This table covers 12 crystals of space group P4/mmm. It shows elastic constant C44, volume per atom and elastic constant C11. Each value is a MACE-MPA-0 result from MACE.

```
crystal     C44 (GPa)  volume per atom (Å³)  C11 (GPa)
HfNbC2         169.34                  12.0      564.7
CoRu2W         190.54                  13.5      496.3
Hf5CrN6         85.01                  11.3      419.7
Co2NiRu        134.74                  11.8      341.6
Sr2HfTaO6       60.07                  13.8      261.1
LaV2AgO6        65.13                  11.9      254.5
NdTiSO2         22.73                  15.1      237.7
Ti2CuRu         63.85                  14.4      226.4
ZrTaPb2O6       46.42                  14.3      222.2
Cu6PbSb         20.94                  15.1      129.7
ZrZn4As2P2      21.80                  20.2      120.6
BaCaCu2Se4      10.74                  25.7       93.4
```

Crystals with a higher elastic constant C44 mostly have a higher elastic constant C11 as well. The trend is not strict. Not every crystal fits. CoRu2W has a higher elastic constant C44 than HfNbC2 (190.54 GPa against 169.34 GPa), but a lower elastic constant C11 (496.3 GPa against 564.7 GPa). Compare the two ends. CoRu2W shows the highest elastic constant C44, 190.54 GPa. BaCaCu2Se4 shows the lowest elastic constant C44, 10.74 GPa.